Point defects in crystals that contain niobium: distance to the site's neighbours and density of states near the Fermi level

We calculated the distance to the site's neighbours and density of states near the Fermi level of 16 point defects in crystals that contain niobium. The method was PBEsol, and the program was GPAW.

| crystal | crystal structure | defect | mean distance to neighbours (Å) | DOS within 0.4 eV of the Fermi level (states/eV per atom) |
|---|---|---|---|---|
| TaNbC | P3m1 | 25% V | 2.083 | 0.418 |
| TiNb7N8 | Pmm2 | 14.3% Ta | 2.183 | 0.272 |
| Ta3Nb5N8 | P3m1 | 12.5% C | 2.212 | 0.223 |
| Ti3NbAl2C2 | P3m1 | Zr-doped, cell of 32 atoms | 2.250 | 0.399 |
| NbMoCN | P3m1 | 11.1% Sb | 2.341 | 0.392 |
| NbWS4 | – | 4.17% P, sheet | 2.421 | 0.475 |
| NbC | I4/mmm | 12.5% S, +1.6% biaxial strain in the (001) plane | 2.435 | 0.310 |
| Nb2Co7Mo4 | R3m | 25% Fe | 2.556 | 1.304 |
| TiTaNbC3 | P3m1 | 16.7% P | 2.561 | 0.374 |
| TaNb2MoAs8 | Cm | 4.17% Al | 2.800 | 0.295 |
| NbMo | CsCl type | 6.25% Hf | 2.801 | 0.722 |
| TaNbW2 | P2/m | 25% Zr | 2.809 | 0.770 |
| TiNbCo4 | F-43m | Zr-doped, cell of 24 atoms | 2.814 | 1.425 |
| Ti2TaNbSi4 | Pmmm | Ge-doped, cell of 32 atoms | 2.825 | 0.512 |
| Nb3Sn | Pm-3n | 25% Zn | 2.841 | 1.221 |
| Nb3Ga | Pm-3n | Cd-doped, cell of 32 atoms | 2.932 | 1.232 |

As a rule, the density of states near the Fermi level is higher where the distance to the site's neighbours is larger. The rule does not always hold. Among the departures from this tendency is TaNb2MoAs8 with 4.17% Al. Its distance to the site's neighbours of 2.800 Å exceeds the 2.083 Å of TaNbC with 25% V, whereas its density of states near the Fermi level (0.295 states/eV per atom) is lower than the 0.418 states/eV per atom found for TaNbC with 25% V.

Compare Ge-doped Ti2TaNbSi4 with Nb2Co7Mo4 with 25% Fe as well. Their distances to the site's neighbours are 2.825 Å and 2.556 Å, so the distance to the site's neighbours of Ge-doped Ti2TaNbSi4 is larger. Their densities of states near the Fermi level are 0.512 states/eV per atom and 1.304 states/eV per atom. The density of states near the Fermi level of Ge-doped Ti2TaNbSi4 is thus lower, which again goes against the trend. Of the crystals here, 3 contain nitrogen. For them the mean distance to the site's neighbours is 2.245 Å, against 2.625 Å for the others.